For this exercise, the elastic constant C13, elastic constant C11 and maximum zone-centre phonon frequency without LO shift of 14 crystals of space group R-3 were calculated with PET-OMAD-S, using UPET, and collected in the table below. It should be kept in mind that calculations like these do not show whether all of these crystals can be made. Some exist only on paper.

| crystal | C13 (GPa) | C11 (GPa) | max. phonon at Γ, no LO shift (cm⁻¹) |
|---|---|---|---|
| La2WS6 | 15.82 | 61.8 | 367.36 |
| Mo6SbTe8 | 34.34 | 69.5 | 269.95 |
| Li2TaNbSe6 | 38.27 | 82.0 | 315.18 |
| AlInSe3 | 45.06 | 118.1 | 304.83 |
| La2ZnNiSe6 | 52.02 | 108.6 | 229.08 |
| InAg6AuS4 | 59.79 | 71.8 | 273.00 |
| TiNbAl10 | 60.87 | 155.4 | 359.83 |
| Na2WSnO6 | 87.66 | 248.4 | 885.14 |
| ZrCdO3 | 89.37 | 257.9 | 618.66 |
| ZnSiO3 | 96.36 | 421.1 | 765.20 |
| In6MoO12 | 115.97 | 230.1 | 764.45 |
| Li2TaAsO6 | 124.55 | 292.4 | 860.64 |
| Li2WGeO6 | 127.25 | 272.9 | 888.15 |
| ZrCu2WO6 | 156.60 | 353.1 | 790.17 |

The table showed a tendency for the maximum zone-centre phonon frequency without LO shift to be higher in crystals whose elastic constant C13 was higher. This did not hold for La2ZnNiSe6 and La2WS6. Although the elastic constant C13 was higher for La2ZnNiSe6 (52.02 GPa) than for La2WS6 (15.82 GPa), the maximum zone-centre phonon frequency without LO shift of La2ZnNiSe6 (229.08 cm⁻¹) was lower than that of La2WS6 (367.36 cm⁻¹). Although their elastic constants C13 were close (87.66 GPa for Na2WSnO6, 89.37 GPa for ZrCdO3), the maximum zone-centre phonon frequencies without LO shift differed clearly: 885.14 cm⁻¹ against 618.66 cm⁻¹.